Crystals that contain zinc: mean nearest-neighbour distance, minimum direct gap and density

The table lists mean nearest-neighbour distance, minimum direct gap and density for 7 crystals that contain zinc, calculated with PBE in VASP. The mean atomic mass in the table comes from the formula of each crystal rather than from the calculations.

```
crystal	mean nearest-neighbour distance (Å)	minimum direct gap (eV)	mean atomic mass (u)	density (g/cm³)
ZnCdSn2O4 (P4mm)	2.1646	1.01	59.9	5.61
ZnGeSn2O4 (Cm)	2.0577	1.81	54.9	5.33
Zn6SeS5 (P3m1)	2.3655	1.47	52.6	4.21
Zn5HgTe6 (P3m1)	2.6951	0.36	107.8	5.83
ZnCd5S6 (Cm)	2.4797	1.12	68.3	4.54
Zn2SeS (Pmn2_1)	2.3871	1.42	60.4	4.60
Ca5ZnO6 (P2/m)	2.3463	3.11	30.1	3.71
```

In most pairs of crystals, the one with the higher mean atomic mass has the smaller minimum direct gap. The comparison of ZnGeSn2O4 with Zn6SeS5 runs against the tendency: the mean atomic mass of ZnGeSn2O4 is higher (54.9 u against 52.6 u), whereas its minimum direct gap is larger (1.81 eV against 1.47 eV). Of all the entries, Ca5ZnO6 reaches the largest minimum direct gap and Zn5HgTe6 the smallest, with 3.11 eV and 0.36 eV respectively.